We calculated bulk modulus, longitudinal speed of sound and minimum optical phonon frequency for 9 crystals of space group C2/m. The method was MACE-MPA-0 and the program was MACE. The results are collected in the table below. The mean atomic mass follows from the formula alone. No calculation of the crystal is needed for it.

| crystal | bulk modulus (GPa) | mean atomic mass (u) | longitudinal speed of sound (km/s) | min. optical phonon at Γ (cm⁻¹) |
|---|---|---|---|---|
| ScAl6GaN8 | 229.41 | 24 | 9.8 | 144.43 |
| Mn2ZnNi4Ge | 162.32 | 60 | 5.4 | 104.63 |
| TaAsP | 169.67 | 96 | 5.4 | 100.11 |
| AlGa2Cu3O6 | 142.11 | 38 | 6.3 | 85.28 |
| Ca3PbO4 | 98.42 | 49 | 5.7 | 59.43 |
| Mg5ZnSe6 | 62.89 | 55 | 5.1 | 54.69 |
| BaMg2Hg3O6 | 68.12 | 74 | 3.7 | 33.80 |
| ScGaIn4N6 | 167.11 | 55 | 6.1 | 28.24 |
| YAl6GaN8 | 219.83 | 27 | 9.2 | -134.00 |

Of all the crystals here, ScAl6GaN8 has the highest longitudinal speed of sound, with 9.8 km/s. The lowest longitudinal speed of sound is found for BaMg2Hg3O6, with 3.7 km/s. Sorting the rows by longitudinal speed of sound reveals a pattern. Crystals whose longitudinal speed of sound is higher tend to have a mean atomic mass that is lower, though not in every case. The tendency does not hold everywhere. Take Mn2ZnNi4Ge and Mg5ZnSe6. The longitudinal speed of sound of Mn2ZnNi4Ge is 5.4 km/s and that of Mg5ZnSe6 is 5.1 km/s, so Mn2ZnNi4Ge has the higher longitudinal speed of sound. Even so, the mean atomic mass of Mn2ZnNi4Ge is higher than that of Mg5ZnSe6, 60 u compared with 55 u. Look for negative numbers among the phonon frequencies. They stand for imaginary frequencies, which mean that this form of the structure is not stable.